**Table of density and volume per atom for elemental crystals**

The density and volume per atom given here for 12 elemental crystals are results of RPBE calculations carried out with the unnamed code.

| crystal | structure | density (g/cm³) | volume per atom (Å³) |
|---|---|---|---|
| Os | fcc | 21.788 | 14.50 |
| Ta | P6_3/mmc | 15.709 | 19.13 |
| Rh | P6_3/mmc | 11.901 | 14.36 |
| Ru | P6/mmm | 11.709 | 14.33 |
| Co | P-3m1 | 8.745 | 11.19 |
| Sn | fcc | 6.820 | 28.90 |
| In | P6/mmm | 6.513 | 29.27 |
| Ge | bcc | 6.080 | 19.84 |
| Ge | Cmmm | 6.064 | 19.89 |
| Sc | fcc | 2.893 | 25.80 |
| Si | diamond | 2.241 | 20.81 |
| Cs | bcc | 1.677 | 131.57 |

Among the crystals listed, the density is highest for Os at 21.788 g/cm³ and lowest for Cs at 1.677 g/cm³. Where the density is higher, the volume per atom is usually smaller.

This does not hold for Os and Co. The density of Os is higher, 21.788 g/cm³ against 8.745 g/cm³, while its volume per atom is larger, 14.50 Å³ against 11.19 Å³. For Os, a larger volume per atom is combined with a higher density than for Co. The explanation lies in the atomic masses: on average, the atoms of Os weigh 190 u, those of Co 59 u. Sn is also an exception. Although a higher density is recorded for Sn than for Ge (Cmmm) (6.820 g/cm³ vs. 6.064 g/cm³), a larger volume per atom is obtained for it (28.90 Å³ vs. 19.89 Å³). A mean atomic mass of 119 u is found for Sn, compared with 73 u for Ge (Cmmm). This difference outweighs the larger volume per atom of Sn, and so Sn is the denser of the two.